The table below gives work function and density of states near the Fermi level for 9 films with (110) faces. All values were obtained from WC calculations carried out in Quantum ESPRESSO. Prior to these calculations, the structures were relaxed with r2SCAN.

```
crystal	crystal structure	film	work function (eV)	DOS within 0.2 eV of the Fermi level (states/eV per atom)
SrCd(110)	CsCl type	16.9 Å	2.87	0.885
TiVCN(110)	P4/mmm	10.4 Å	3.79	0.586
Li2InNi(110)	F-43m	10.8 Å	3.84	0.478
TiAlNi2(110)	Heusler	8.2 Å	4.29	0.722
MgNbPt2(110)	P4/mmm	10.1 Å	4.45	0.619
CdAg(110)	CsCl type	11.7 Å	4.53	0.372
TaVRu2(110)	P4/mmm	10.3 Å	4.72	1.051
TiAu4(110)	I4/m	4.6 Å	4.82	0.861
RuO2(110)	rutile	15.8 Å	5.35	0.619
```

The work function ranges from 2.87 eV for SrCd(110) to 5.35 eV for RuO2(110). No systematic connection between the density of states near the Fermi level and the work function is apparent in these results.